For 19 crystals of two elements, the band gaps were calculated with PBE0 using PySCF, and the results are collected in the table below. The crystal structures were relaxed beforehand with PBE. Note on the mean atomic mass: it follows from the composition and is not an output of the calculations.

```json
[
  {"crystal": "PbS", "structure": "rock salt", "band gap (eV)": 1.65, "mean atomic mass (u)": 119.6},
  {"crystal": "RbBr", "structure": "rock salt", "band gap (eV)": 6.10, "mean atomic mass (u)": 82.7},
  {"crystal": "K3Sb", "structure": "P6_3/mmc", "band gap (eV)": 1.50, "mean atomic mass (u)": 59.8},
  {"crystal": "Si3Sn", "structure": "P3m1", "band gap (eV)": 1.23, "mean atomic mass (u)": 50.7},
  {"crystal": "CaS", "structure": "rock salt", "band gap (eV)": 4.68, "mean atomic mass (u)": 36.1},
  {"crystal": "CsCl", "structure": "rock salt", "band gap (eV)": 6.82, "mean atomic mass (u)": 84.2},
  {"crystal": "Si5C3", "structure": "P-43m", "band gap (eV)": 0.00, "mean atomic mass (u)": 22.1},
  {"crystal": "SrS", "structure": "rock salt", "band gap (eV)": 4.73, "mean atomic mass (u)": 59.8},
  {"crystal": "RbF", "structure": "CsCl type", "band gap (eV)": 8.67, "mean atomic mass (u)": 52.2},
  {"crystal": "InN", "structure": "NiAs type", "band gap (eV)": 0.58, "mean atomic mass (u)": 64.4},
  {"crystal": "CdS", "structure": "rock salt", "band gap (eV)": 1.60, "mean atomic mass (u)": 72.2},
  {"crystal": "SiC", "structure": "P6_3mc", "band gap (eV)": 4.08, "mean atomic mass (u)": 20.0},
  {"crystal": "KCl", "structure": "rock salt", "band gap (eV)": 7.13, "mean atomic mass (u)": 37.3},
  {"crystal": "AgBr", "structure": "rock salt", "band gap (eV)": 2.17, "mean atomic mass (u)": 93.9},
  {"crystal": "NaCl", "structure": "rock salt", "band gap (eV)": 7.08, "mean atomic mass (u)": 29.2},
  {"crystal": "InS", "structure": "Pnnm", "band gap (eV)": 2.91, "mean atomic mass (u)": 73.4},
  {"crystal": "LaCl3", "structure": "P6_3/m", "band gap (eV)": 6.44, "mean atomic mass (u)": 61.3},
  {"crystal": "CsBr", "structure": "rock salt", "band gap (eV)": 6.22, "mean atomic mass (u)": 106.4},
  {"crystal": "KBr", "structure": "rock salt", "band gap (eV)": 6.28, "mean atomic mass (u)": 59.5}
]
```

Of the crystals listed, RbF has the largest band gap (8.67 eV) and Si5C3 the smallest (0.00 eV). Within this set, knowing the mean atomic mass of a crystal says little about its band gap. K3Sb and KBr have almost the same mean atomic mass (59.8 u and 59.5 u) but clearly different values of band gap (1.50 eV and 6.28 eV). In the series KBr 6.28 eV, RbBr 6.10 eV, CsBr 6.22 eV, where only one element changes down a group, the band gap does not change in a single direction. The 4 crystals that contain chlorine have a mean band gap of 6.87 eV, compared with 3.49 eV for the rest.